This table covers 6 single layers. For each, the electron affinity, band gap and ionisation energy were computed with RPBE+D3(BJ). PySCF was used. For the structures, an earlier relaxation with PBE+D3(BJ) was used.

```
crystal	electron affinity (eV)	band gap (eV)	ionisation energy (eV)
BiSbTe3	4.2	0.90	5.057
Sb2Se3	4.4	0.85	5.245
InTe	3.7	1.69	5.410
InS	4.5	1.92	6.458
SnS2	5.4	1.62	7.000
ZnCl2	3.1	4.71	7.790
```

At the top of the range in ionisation energy stands ZnCl2, with 7.790 eV. At the bottom stands BiSbTe3, with 5.057 eV. Crystals with a larger band gap mostly have a higher ionisation energy as well. This is a tendency, not a strict rule. Against this tendency, the ionisation energy of BiSbTe3 (5.057 eV) is lower than that of Sb2Se3 (5.245 eV), although BiSbTe3 has a larger band gap (0.90 eV against 0.85 eV).